## Table of densities of states near the Fermi level for crystals that contain tin

We calculate the densities of states near the Fermi level of 8 crystals that contain tin with r2SCAN, using VASP 6.6.1, and collect the results in the table below. We take the structures from an earlier relaxation with PBE. Unlike the other values, the mean atomic mass follows directly from the formula.

| crystal | mean atomic mass (u) | DOS within 0.2 eV of the Fermi level (states/eV per atom) |
|---|---|---|
| GeSnTe4 (Cmmm) | 116.96 | 0.8 |
| Hf2SnSe6 (Immm) | 105.50 | 0.4 |
| InAg2Sn (P-6m2) | 112.32 | 0.4 |
| ZrSn2 (Fddd) | 109.55 | 0.3 |
| Ba2TiSnSe6 (Pmm2) | 91.51 | 0.3 |
| CuAg5Sn2 (Pmm2) | 105.04 | 0.3 |
| Si2SnPbC2 (Imm2) | 67.68 | 0.2 |
| Rb2Sn2O5 (P4/mmm) | 54.26 | 0.1 |

Of all crystals in the table, GeSnTe4 has the highest density of states near the Fermi level (0.8 states/eV per atom) and Rb2Sn2O5 the lowest (0.1 states/eV per atom). In most cases, a higher mean atomic mass goes together with a higher density of states near the Fermi level. The tendency does not hold for ZrSn2 and Hf2SnSe6. With 109.55 u against 105.50 u, ZrSn2 has the higher mean atomic mass, yet its density of states near the Fermi level (0.3 states/eV per atom) is lower than that of Hf2SnSe6 (0.4 states/eV per atom).